**Calculated band gaps of crystals of space group Cm**

Listed below are the band gaps of 12 crystals of space group Cm, as calculated with r2SCAN+D4 in the unnamed plane-wave code. Before these calculations, the crystal structures had been relaxed with PBE+D3(BJ). Mean atomic masses are derived from the formulas and do not come from the calculations.

| crystal | band gap (eV) | mean atomic mass (u) |
|---|---|---|
| As4P3I3 | 0.00 | 77.3 |
| GaSb3Te2Se4 | 0.18 | 100.6 |
| In2Bi2As3Br3 | 0.24 | 111.2 |
| Bi4Sb2Te9 | 0.35 | 148.5 |
| Bi5SbTe8Se | 0.35 | 151.1 |
| In2TeSe | 0.73 | 109.1 |
| In8Se7S | 0.75 | 94.0 |
| In6Se5S | 0.79 | 93.0 |
| Ga8Se7S | 1.34 | 71.4 |
| Ga6Se5S | 1.41 | 70.4 |
| Al6Se5S | 1.49 | 49.1 |
| Al8Se7S | 1.52 | 50.0 |

As a tendency, mean atomic mass drops as band gap grows. Entries with a larger band gap generally show a lower mean atomic mass. One exception is In2TeSe: its band gap is larger than that of As4P3I3 (0.73 eV against 0.00 eV), yet its mean atomic mass is higher, at 109.1 u against 77.3 u. In the comparison of Bi4Sb2Te9 with GaSb3Te2Se4, the tendency breaks down as well. The band gap is larger for Bi4Sb2Te9 (0.35 eV) than for GaSb3Te2Se4 (0.18 eV), but the mean atomic mass of Bi4Sb2Te9, 148.5 u, is higher than the 100.6 u found for GaSb3Te2Se4. The band gap decreases steadily down the group: Al8Se7S 1.52 eV, Ga8Se7S 1.34 eV, In8Se7S 0.75 eV.